## Calculated effective electron mass and band gap of crystals that contain scandium

Below are the effective electron mass and band gap of 12 crystals that contain scandium. They were calculated with r2SCAN. The program was the unnamed code. The crystal structures had been relaxed beforehand with a different method, PBE. The formula of each crystal gives its mean atomic mass. No calculation is involved in that value.

| crystal | electron mass (mₑ) | mean atomic mass (u) | band gap (eV) |
|---|---|---|---|
| Sc2O3 (Ia-3) | 1.2 | 27.58 | 4.4 |
| ScInO3 (P-3m1) | 0.5 | 41.55 | 1.1 |
| Sc2Zn2CdO6 (R3m) | 0.4 | 39.01 | 1.6 |
| GdSc2InO6 (P-3m1) | 0.7 | 45.80 | 2.5 |
| La2ScAlO6 (P4/mmm) | 0.6 | 44.58 | 3.4 |
| Sc7GaN8 (C2/m) | 0.3 | 31.03 | 0.6 |
| Sc2Al3BN6 (Cm) | 0.8 | 22.14 | 3.0 |
| ScAuO2 (R-3m) | 0.6 | 68.48 | 2.2 |
| Sc2SiGeO7 (Cm) | 2.3 | 27.51 | 4.9 |
| Sc2GaInO6 (Cm) | 0.5 | 37.04 | 3.7 |
| LaLuSc2Al4O12 (C2/m) | 1.3 | 35.19 | 4.2 |
| Sc7AlN8 (C2/m) | 0.3 | 28.36 | 0.5 |

Among these crystals, the band gap is largest for Sc2SiGeO7 (4.9 eV). It is smallest for Sc7AlN8 (0.5 eV). In most cases, the crystal with the larger effective electron mass also has the larger band gap.

GdSc2InO6 and Sc2GaInO6 form an exception. GdSc2InO6 has the larger effective electron mass of the two, with 0.7 mₑ against 0.5 mₑ. Its band gap, however, is smaller, with 2.5 eV against 3.7 eV. Of the crystals in the table, 9 contain oxygen. For these, the band gap averages 3.1 eV. For the rest, it averages 1.4 eV.